**Calculated Debye temperature, density and longitudinal speed of sound for crystals that contain aluminium**

I used tblite 0.8.0 with GFN1-xTB to calculate the Debye temperature, density and longitudinal speed of sound of the 15 crystals that contain aluminium in this table.

```
crystal             elastic Debye temperature (K)  density (g/cm³)  longitudinal speed of sound (km/s)
AlGa5As6 (Cm)                               283.6            4.827                               4.377
AlGa2As3 (Pm)                               278.6            4.673                               4.466
AlGa2As3 (C222_1)                           288.4            4.666                               4.566
Al2GaBAs4 (P-42m)                           341.3            4.548                               5.240
GaAl3As4 (P-43m)                            306.9            4.206                               4.931
Al2Ga4SbAs2P3 (Cm)                          322.8            4.149                               5.076
Al4Ga2As5P (Cm)                             324.9            4.067                               5.094
Al3Ga2InAs3P3 (Cm)                          314.7            4.003                               5.011
Al2AsP (Pmmm)                               380.0            3.946                               5.807
Al2AsP (P-6m2)                              354.8            3.898                               5.615
AlInP2 (R3m)                                333.4            3.555                               5.492
Al4AsP3 (Pm-3m)                             453.6            3.376                               6.551
Al3BAs2P2 (Pmm2)                            424.8            3.302                               6.391
Al5InP6 (C222)                              417.1            2.704                               6.514
Al6GaBP8 (F-43m)                            470.5            2.497                               7.119
```

Sorting by Debye temperature roughly sorts by longitudinal speed of sound too, since higher Debye temperatures tend to come with higher longitudinal speeds of sound. AlGa5As6 and AlGa2As3 (Pm) go against this. AlGa5As6 has the higher Debye temperature of the two, 283.6 K compared with 278.6 K, but its longitudinal speed of sound, 4.377 km/s, is lower than the 4.466 km/s of AlGa2As3 (Pm). Of all entries, Al6GaBP8 comes out with the highest longitudinal speed of sound (7.119 km/s). The lowest longitudinal speed of sound is that of AlGa5As6, at 4.377 km/s.